## Crystals of space group I4/mcm: formation energy, lattice parameter a and basal-plane phonon-limited resistivity at 300 K

Here we compare 8 crystals of space group I4/mcm by their formation energy, lattice parameter a and basal-plane phonon-limited resistivity at 300 K. All values come from calculations with r2SCAN in the unnamed plane-wave code.

<table>
<tr><th>crystal</th><th>formation energy (eV/atom)</th><th>a (Å)</th><th>basal-plane phonon-limited resistivity at 300 K (μΩ cm)</th></tr>
<tr><td>Al5Rh</td><td>−0.47</td><td>6.39</td><td>41.5</td></tr>
<tr><td>Al5Pt</td><td>−0.46</td><td>6.37</td><td>38.2</td></tr>
<tr><td>Pd3Ge</td><td>−0.43</td><td>5.44</td><td>38.2</td></tr>
<tr><td>Al5Ru</td><td>−0.35</td><td>6.39</td><td>52.4</td></tr>
<tr><td>Zr2Ni</td><td>−0.31</td><td>6.47</td><td>74.5</td></tr>
<tr><td>Al5Co</td><td>−0.24</td><td>6.22</td><td>35.7</td></tr>
<tr><td>Al2Cu</td><td>−0.16</td><td>6.02</td><td>5.6</td></tr>
<tr><td>Al5Cu</td><td>−0.02</td><td>6.20</td><td>12.6</td></tr>
</table>

Of all entries, Zr2Ni has the highest basal-plane phonon-limited resistivity at 300 K, at 74.5 μΩ cm, and Al2Cu the lowest basal-plane phonon-limited resistivity at 300 K, at 5.6 μΩ cm. Crystals with a higher basal-plane phonon-limited resistivity at 300 K mostly have a larger lattice parameter a as well. Compare Pd3Ge with Al5Cu: the basal-plane phonon-limited resistivity at 300 K is 38.2 μΩ cm for Pd3Ge and 12.6 μΩ cm for Al5Cu, while the lattice parameter a is 5.44 Å and 6.20 Å. So the crystal with the higher basal-plane phonon-limited resistivity at 300 K here has the smaller lattice parameter a.